## Computed volume per atom and density for a set of crystals of space group Amm2

The table below collects the calculated volume per atom and density of 10 crystals of space group Amm2, obtained with PBE+D3(BJ) in VASP 6.6.1. The mean atomic mass in the table is not a result of the calculations but follows from the formula.

| crystal | mean atomic mass (u) | volume per atom (Å³) | density (g/cm³) |
|---|---|---|---|
| ScB7N8 | 15 | 9.591 | 2.518 |
| Al2InB3N6 | 24 | 10.396 | 3.797 |
| B5SbN6 | 22 | 10.520 | 3.418 |
| GaB5Sb2N4 | 35 | 12.639 | 4.635 |
| Al2GaBN4 | 24 | 13.236 | 2.988 |
| Li2PH2Cl | 14 | 13.844 | 1.646 |
| Ag2PH2Cl | 47 | 15.126 | 5.200 |
| In2B4As3P3 | 49 | 18.029 | 4.533 |
| Na4Au2SeC | 72 | 19.768 | 6.057 |
| ScVTe10 | 114 | 30.929 | 6.138 |

- Between ScB7N8 and ScVTe10 lies the full spread in volume per atom, from 9.591 Å³ to 30.929 Å³.
- Where the mean atomic mass is higher, the volume per atom is usually larger too.
- Against this tendency, Al2InB3N6 has a higher mean atomic mass than Li2PH2Cl (24 u against 14 u) but a smaller volume per atom (10.396 Å³ against 13.844 Å³).
- For the 5 crystals that contain nitrogen, the volume per atom averages 11.276 Å³, whereas the other crystals average 19.539 Å³.